Results for crystals with the cubic perovskite structure: lattice parameter a and density

The following 10 crystals with the cubic perovskite structure are shown with lattice parameter a and density. The calculations used PBEsol+D3(BJ)+ATM and were run in GPAW 26.7.0. The mean atomic mass is fixed by the formula. It is not an output of the calculations.

| crystal | a (Å) | mean atomic mass (u) | density (g/cm³) |
|---|---|---|---|
| CsPbCl3 | 5.55 | 89.29 | 4.34 |
| BaPbO3 | 4.25 | 78.51 | 8.49 |
| PbZrO3 | 4.11 | 69.28 | 8.27 |
| SrFeO3 | 3.78 | 38.29 | 5.90 |
| CsPbBr3 | 5.79 | 115.96 | 4.96 |
| KAlO3 | 3.79 | 22.82 | 3.48 |
| BaTaO3 | 4.06 | 73.26 | 9.11 |
| CsSnI3 | 6.03 | 126.46 | 4.79 |
| HfPbO3 | 4.10 | 86.74 | 10.41 |
| SrNbO3 | 3.99 | 45.70 | 5.97 |

The lattice parameter a ranges from 3.78 Å for SrFeO3 to 6.03 Å for CsSnI3. The mean atomic mass and the lattice parameter a tend to go together. A higher mean atomic mass usually comes with a larger lattice parameter a.

Compare SrFeO3 and KAlO3. The mean atomic mass is higher for SrFeO3 (38.29 u) than for KAlO3 (22.82 u). The lattice parameter a is smaller for SrFeO3 (3.78 Å) than for KAlO3 (3.79 Å). The table can be split by whether the crystals contain oxygen. The 7 that do have a mean lattice parameter a of 4.01 Å. The others have a mean of 5.79 Å.